Change in volume per atom and distance to the site's neighbours, point defects in crystals that contain manganese

This table gives 11 point defects in crystals that contain manganese with their change in volume per atom and distance to the site's neighbours, calculated in MACE with MACE-MPA-0.

| crystal | crystal structure | defect | change in volume (%) | mean distance to neighbours (Å) |
|---|---|---|---|---|
| MnSiN2 | Pna2_1 | Bi-doped, cell of 32 atoms | 3.8 | 2.2693 |
| MnP4 | P-1 | Sn-doped, cell of 30 atoms | 3.0 | 2.4522 |
| SmMn2Si2 | I4/mmm | 25% Mo, −3% biaxial strain in the (001) plane | 2.7 | 2.4737 |
| MnCoP | Pnma | 25% S | 0.5 | 2.3853 |
| MnNi6O8 | Fm-3m | 6.25% N | 0.4 | 2.0583 |
| Mn3Ga | Fm-3m | Fe-doped, cell of 32 atoms | 0.2 | 2.5364 |
| MnFe2Co | P2/m | 12.5% Ni | 0.1 | 2.4772 |
| Na6MnTe4 | P6_3mc | 6.25% Sb | 0.1 | 2.6131 |
| MnNi4Pd2Pt | P4mm | Ir-doped, cell of 32 atoms | -0.4 | 2.6375 |
| Li3LaMn2 | P6/mmm | Y-doped, cell of 36 atoms | -0.8 | 3.0063 |
| MnPt8 | I4/mmm | Co-doped, cell of 27 atoms | -0.8 | 2.7635 |

Crystals with a larger change in volume per atom mostly have a smaller distance to the site's neighbours, with some exceptions. Sn-doped MnP4 and MnNi6O8 with 6.25% N go against this: Sn-doped MnP4 has the larger change in volume per atom (3.0 % against 0.4 %) but the larger distance to the site's neighbours (2.4522 Å against 2.0583 Å).